# Formation energy and volume per atom of crystals that contain molybdenum

This table gives formation energy and volume per atom for 15 crystals that contain molybdenum. They were computed in the unnamed plane-wave code at the PBEsol level. The mean atomic mass is not a calculated result but follows from the formula.

| crystal | structure | formation energy (eV/atom) | volume per atom (Å³) | mean atomic mass (u) |
|---|---|---|---|---|
| NbMoSi3C5 | Cm | 0.25 | 11.548 | 33.3 |
| MgNbMo2 | P2/m | 0.24 | 16.404 | 77.3 |
| ScNbMo2 | P2/m | 0.09 | 16.815 | 82.4 |
| MoC | NiAs type | -0.07 | 10.253 | 54.0 |
| W3MoSe12 | P4 | -0.08 | 28.287 | 99.7 |
| Pt2WMo5 | P-4m2 | -0.12 | 15.266 | 131.7 |
| PtMo3 | Pm-3n | -0.12 | 15.220 | 120.7 |
| VNi4Mo | Pmmm | -0.18 | 11.457 | 63.6 |
| AlIrWMo | Pmmm | -0.26 | 14.656 | 124.7 |
| Mo2SiGe3 | Amm2 | -0.31 | 14.437 | 73.0 |
| Ti2VMoSi4 | Pmm2 | -0.47 | 14.092 | 44.4 |
| TiNi2Pt2Mo | Cm | -0.50 | 13.451 | 108.6 |
| Ta3MoSi2 | Fmm2 | -0.53 | 15.431 | 115.8 |
| MoSnO5 | Amm2 | -1.68 | 13.917 | 42.1 |
| K2TiMoO6 | Amm2 | -2.36 | 12.489 | 31.8 |

Sorting the crystals by formation energy reveals no clear pattern in the volume per atom. The highest formation energy in the table belongs to NbMoSi3C5, at 0.25 eV/atom, and the lowest to K2TiMoO6, at -2.36 eV/atom. Of the crystals, 3 contain titanium. Their mean formation energy is -1.11 eV/atom, compared with -0.23 eV/atom for the remainder.